The surface energy and mean nearest-neighbour distance of 15 films with (11-20) faces that contain sulfur were computed with SevenNet-l3i5 in SevenNet. The table collects the results.

\begin{tabular}{lrrrr}
\hline
crystal & crystal structure & film & surface energy (J/m²) & mean nearest-neighbour distance (Å) \\
\hline
Ti2S2O(11-20) & P-6m2 & 8.4 Å & 1.07 & 2.176 \\
Mg3Te2S(11-20) & P3m1 & 10.9 Å & 0.26 & 2.596 \\
NaCrS2(11-20) & R-3m & 3.5 Å & 0.44 & 2.409 \\
VTl2CS(11-20) & P-6m2 & 6.9 Å & 0.32 & 2.390 \\
Pb2SeS(11-20) & R-3m & 4.3 Å & 0.16 & 2.765 \\
ZnHgSeS(11-20) & P3m1 & 4.0 Å & 0.12 & 2.388 \\
Zn2SeS(11-20) & R3m & 3.9 Å & 0.30 & 2.309 \\
MgZn2S3(11-20) & P3m1 & 5.8 Å & 0.52 & 2.316 \\
NaYbS2(11-20) & R-3m & 3.9 Å & 0.54 & 2.664 \\
Na3LiS4(11-20) & P-6m2 & 8.6 Å & 0.30 & 2.427 \\
La2SO2(11-20) & P-3m1 & 8.0 Å & 0.82 & 2.423 \\
NaYS2(11-20) & R-3m & 5.9 Å & 0.92 & 2.687 \\
MnZnS2(11-20) & P3m1 & 3.8 Å & 0.30 & 2.300 \\
CdHgS2(11-20) & P3m1 & 6.3 Å & 0.24 & 2.512 \\
Mg2Zn2SeS3(11-20) & P3m1 & 7.9 Å & 0.46 & 2.360 \\
\hline
\end{tabular}

The surface energy is highest for Ti2S2O(11-20) and lowest for ZnHgSeS(11-20). In this set, the surface energy does not follow the mean nearest-neighbour distance in any clear way. Na3LiS4(11-20) and La2SO2(11-20) have nearly the same mean nearest-neighbour distance, 2.427 Å and 2.423 Å. Their surface energies differ clearly, 0.30 J/m² against 0.82 J/m².